# Results for films with (001) faces that contain palladium: work function, mean nearest-neighbour distance and density of states near the Fermi level

Each row of the table is one of 8 films with (001) faces that contain palladium. The columns hold work function, mean nearest-neighbour distance and density of states near the Fermi level, and these were computed in GPAW with PBEsol.

| crystal | crystal structure | film | work function (eV) | mean nearest-neighbour distance (Å) | DOS within 0.2 eV of the Fermi level (states/eV per atom) |
|---|---|---|---|---|---|
| Pd(001) | fcc | 21.3 Å | 5.222 | 2.7336 | 2.175 |
| Fe2CoPd(001) | Cmcm | 4.0 Å | 4.798 | 2.3825 | 0.948 |
| PdF2(001) | rutile | 5.2 Å | 5.587 | 1.9798 | 0.880 |
| CoPdGe2(001) | P2_1 | 4.9 Å | 4.680 | 2.3933 | 0.707 |
| CoPdSiGe(001) | P2_1 | 9.4 Å | 4.662 | 2.3477 | 0.608 |
| Mn2AgPdAs2(001) | P-4m2 | 19.5 Å | 4.084 | 2.6144 | 0.501 |
| PdGe(001) | Pnma | 12.4 Å | 4.530 | 2.4849 | 0.399 |
| GaPd2(001) | Pnma | 15.6 Å | 4.607 | 2.5271 | 0.396 |

- The density of states near the Fermi level is highest for Pd(001) (2.175 states/eV per atom) and lowest for GaPd2(001) (0.396 states/eV per atom).
- The density of states near the Fermi level and the work function tend to move together. A crystal with a higher density of states near the Fermi level usually has a larger work function as well.
- Not every pair fits. Compare Mn2AgPdAs2(001) (density of states near the Fermi level 0.501 states/eV per atom, work function 4.084 eV) with GaPd2(001) (density of states near the Fermi level 0.396 states/eV per atom, work function 4.607 eV). The density of states near the Fermi level is higher for Mn2AgPdAs2(001), and yet the work function is smaller.